Calculated density of states near the Fermi level, surface energy and work function of films with (0001) faces

Below are 17 films with (0001) faces with their density of states near the Fermi level, surface energy and work function, all calculated with r2SCAN using GPAW.

| crystal | crystal structure | film | DOS within 0.2 eV of the Fermi level (states/eV per atom) | surface energy (J/m²) | work function (eV) |
|---|---|---|---|---|---|
| Ni3S2(0001) | R32 | 4.7 Å | 1.146 | 1.423 | 5.39 |
| Sb(0001) | R-3m | 7.4 Å | 0.093 | 0.152 | 4.35 |
| NbSi2(0001) | P6_222 | 13.1 Å | 0.612 | 2.389 | 4.04 |
| Ti3Pb(0001) | P6_3/mmc | 9.5 Å | 1.429 | 1.513 | 4.24 |
| Zr(0001) | P6/mmm | 5.2 Å | 1.329 | 2.256 | 3.75 |
| LiZn3(0001) | P6_3/mmc | 4.3 Å | 0.363 | 0.829 | 3.89 |
| BaPb3(0001) | R-3m | 14.3 Å | 0.477 | 0.377 | 3.20 |
| Hf(0001) | hcp | 7.5 Å | 1.739 | 2.019 | 4.32 |
| Al(0001) | P6_3/mmc | 11.8 Å | 0.451 | 0.930 | 4.11 |
| In(0001) | hcp | 7.9 Å | 0.499 | 0.340 | 4.12 |
| Sc3Al(0001) | P6_3/mmc | 5.0 Å | 1.437 | 1.358 | 3.83 |
| Ga(0001) | R-3m | 12.3 Å | 0.428 | 0.892 | 4.60 |
| HfTi3(0001) | P6_3/mmc | 9.3 Å | 1.448 | 2.095 | 4.47 |
| Ti3N2(0001) | R-3c | 9.5 Å | 0.728 | 3.075 | 4.53 |
| Ga2InAu2(0001) | P6_3/mmc | 19.3 Å | 0.357 | 0.838 | 4.21 |
| Ge(0001) | hcp | 10.0 Å | 0.351 | 0.239 | 4.43 |
| AlRh3(0001) | P6_3/mmc | 6.5 Å | 1.143 | 1.942 | 4.79 |

The work function gives no clear guide to the surface energy here. At 5.39 eV, the work function of Ni3S2(0001) is the largest. At 3.20 eV, that of BaPb3(0001) is the smallest.